Results for crystals that contain tungsten: transverse speed of sound, maximum zone-centre phonon frequency without LO shift and shear modulus

For each of 10 crystals that contain tungsten, the table gives transverse speed of sound, maximum zone-centre phonon frequency without LO shift and shear modulus. Values are results of PET-OMAD-S calculations carried out with UPET.

| crystal | transverse speed of sound (km/s) | max. phonon at Γ, no LO shift (cm⁻¹) | shear modulus (GPa) |
|---|---|---|---|
| VWN2 (Imm2) | 4.086 | 633.5 | 196.57 |
| WSi3O8 (Cmmm) | 5.048 | 874.4 | 159.51 |
| CrW2O9 (Cmmm) | 4.452 | 907.4 | 108.53 |
| V2WC3 (P-62c) | 4.604 | 772.4 | 200.55 |
| PtW2Si3 (Cm) | 2.384 | 407.0 | 72.61 |
| ZrW2MoN4 (P3m1) | 4.177 | 930.3 | 213.16 |
| Ti2NbW3N6 (P3m1) | 4.132 | 595.0 | 196.37 |
| ZrTi2WN2 (Amm2) | 3.822 | 679.8 | 125.74 |
| WS3 (ReO3 type) | 2.877 | 393.6 | 39.10 |
| HfWN2 (C2/m) | 3.417 | 603.3 | 174.75 |

Of the crystals listed, ZrW2MoN4 has the highest maximum zone-centre phonon frequency without LO shift, at 930.3 cm⁻¹, and WS3 the lowest, at 393.6 cm⁻¹. In general, the transverse speed of sound is higher where the maximum zone-centre phonon frequency without LO shift is higher. The relation is a tendency, not a rule. A counterexample is ZrW2MoN4 against WSi3O8: its maximum zone-centre phonon frequency without LO shift is higher (930.3 cm⁻¹ against 874.4 cm⁻¹), but its transverse speed of sound of 4.177 km/s is lower than the 5.048 km/s of WSi3O8.